# Calculated Debye temperature, longitudinal speed of sound, basal-plane Drude plasma energy and shear modulus for crystals that contain cobalt

For 17 crystals that contain cobalt, the Debye temperature, longitudinal speed of sound, basal-plane Drude plasma energy and shear modulus given here were computed at the PBEsol level using VASP.

| crystal | structure | elastic Debye temperature (K) | longitudinal speed of sound (km/s) | basal-plane Drude plasma energy (eV) | shear modulus (GPa) |
|---|---|---|---|---|---|
| CoAuSn4 | P4/mmm | 196.7 | 3.63 | 4.97 | 24.9 |
| In2Co | I4/mcm | 288.5 | 3.68 | 5.91 | 47.0 |
| Co2CuAg | P-6m2 | 373.9 | 5.16 | 6.68 | 65.1 |
| TaAlCoPt | P4mm | 388.9 | 5.19 | 4.70 | 109.8 |
| TaAlCoCu | P4mm | 402.0 | 5.35 | 5.16 | 85.1 |
| TaCo2Ag | P4/mmm | 408.2 | 5.40 | 2.86 | 108.0 |
| CaCo2Ge2 | I4/mmm | 426.4 | 5.55 | 3.32 | 67.1 |
| TiAlCoRh | P4mm | 446.4 | 6.30 | 3.69 | 74.7 |
| FeCoNi | I4mm | 452.6 | 5.94 | 6.17 | 80.2 |
| AlGa2Co2 | P-3m1 | 459.4 | 5.98 | 4.90 | 76.4 |
| TaCo2Ru | P4/mmm | 465.3 | 5.96 | 5.05 | 140.4 |
| TaCo2Rh | P4/mmm | 483.4 | 6.02 | 4.57 | 153.1 |
| AlCoCu | I4mm | 492.4 | 6.26 | 4.28 | 80.3 |
| NbCo2Ru | P4/mmm | 517.9 | 6.61 | 5.18 | 135.8 |
| CoNiSi4 | P4/mmm | 579.7 | 7.64 | 5.79 | 82.9 |
| Al3CoNiRu | P4mm | 581.2 | 7.05 | 4.38 | 111.5 |
| MnFe2Co | P3m1 | 668.7 | 7.64 | 5.96 | 177.9 |

Within this table, knowing the longitudinal speed of sound of a crystal gives little indication of its basal-plane Drude plasma energy. The basal-plane Drude plasma energy is highest for Co2CuAg and lowest for TaCo2Ag, with values of 6.68 eV and 2.86 eV respectively.